### A table of elastic constant C12, elastic constant C44 and mean nearest-neighbour distance for crystals that contain gallium

For 13 crystals that contain gallium I computed the elastic constant C12, elastic constant C44 and mean nearest-neighbour distance with MACE-MPA-0 in MACE. The table gives the results.

```
crystal      structure  C12 (GPa)  C44 (GPa)  mean nearest-neighbour distance (Å)
Ga2SbAs          P-4m2       17.8         39                               2.5592
Al2Ga2Sb3As      P-4m2       23.8         36                               2.6232
Ga2In2Sb3As        R3m       30.7         18                               2.6761
GaIn2As3          P3m1       37.2         20                               2.5870
AlGa7P6N2          R3m       59.0         40                               2.2217
GaB3As4           P3m1       61.4         41                               2.1348
Al4Ga2As5P        P3m1       61.6         28                               2.4581
AlGa2AsN2         P3m1       62.8         40                               2.0407
Mn2GaCo4Sn        R-3m      107.1         70                               2.4721
Zn4Ga2O7      P6_3/mmc      139.1         46                               1.9865
Ga8PN7           Fm-3m      150.0        110                               2.1707
GaNiCuPt         F-43m      180.6         70                               2.5768
AlGaIr2         P4/mmm      221.1        106                               2.6201
```

In general, where the elastic constant C44 is higher, the elastic constant C12 tends to be higher too. Compared with GaIn2As3, Ga2SbAs has a higher elastic constant C44 (39 GPa against 20 GPa) and still an elastic constant C12 that is lower (17.8 GPa against 37.2 GPa). AlGa7P6N2 likewise does not follow the tendency when compared with Al4Ga2As5P. Its elastic constant C44 is higher (40 GPa versus 28 GPa), but its elastic constant C12 is lower (59.0 GPa versus 61.6 GPa).